## Data memo: formation energy and density of states near the Fermi level of crystals of space group P3m1

The table lists the formation energy and density of states near the Fermi level of 7 crystals of space group P3m1, calculated with PBEsol in GPAW. Unlike the other columns, the mean atomic mass is fixed by the formula alone.

| crystal | mean atomic mass (u) | formation energy (eV/atom) | DOS within 0.2 eV of the Fermi level (states/eV per atom) |
|---|---|---|---|
| NbW3CN3 | 87.3 | -0.50 | 0.38 |
| Li2AlGa2As | 42.5 | -0.25 | 0.21 |
| HfWB | 124.4 | -0.22 | 0.79 |
| ZnSiP2 | 38.9 | -0.18 | 0.23 |
| In3AsPN | 77.4 | 0.04 | 0.12 |
| CdSiSeC | 57.9 | 0.56 | 0.32 |
| Ge2Sn5C3 | 77.5 | 0.63 | 0.25 |

Crystals with a higher density of states near the Fermi level mostly have a higher mean atomic mass as well. One exception is ZnSiP2 against In3AsPN: ZnSiP2 has the higher density of states near the Fermi level (0.23 states/eV per atom against 0.12 states/eV per atom), yet its mean atomic mass is lower (38.9 u against 77.4 u). HfWB has the highest density of states near the Fermi level in the table, 0.79 states/eV per atom, and In3AsPN the lowest, 0.12 states/eV per atom.